I calculated the formation energy, mean nearest-neighbour distance and density of states near the Fermi level of 9 crystals of space group Pm that contain tin with LDA, using CP2K, and the values are collected in the table below.

\begin{tabular}{lrrr}
\hline
crystal & formation energy (eV/atom) & mean nearest-neighbour distance (Å) & DOS within 0.2 eV of the Fermi level (states/eV per atom) \\
\hline
Si3GeSnC3 & 0.3337 & 1.961 & 0.094 \\
CdSnTeSe & -0.3165 & 2.848 & 0.185 \\
GeSn6C & 0.4346 & 2.395 & 0.222 \\
Si3Sn2C3 & 0.7422 & 1.912 & 0.259 \\
CuAg2Sn & 0.0550 & 2.773 & 0.267 \\
InCuAgSn & 0.0443 & 2.680 & 0.332 \\
NiCu4AgSn2 & 0.0431 & 2.569 & 0.380 \\
In3CuAg2Sn2 & 0.0523 & 2.749 & 0.392 \\
NiAg2Sn & 0.0706 & 2.667 & 0.431 \\
\hline
\end{tabular}

The spread in mean nearest-neighbour distance is set by CdSnTeSe, at 2.848 Å, and Si3Sn2C3, at 1.912 Å. Where the mean nearest-neighbour distance is larger, the formation energy is mostly lower. CuAg2Sn and NiCu4AgSn2 don't fit the trend. Although CuAg2Sn has the larger mean nearest-neighbour distance (2.773 Å versus 2.569 Å), its formation energy is higher: 0.0550 eV/atom against 0.0431 eV/atom.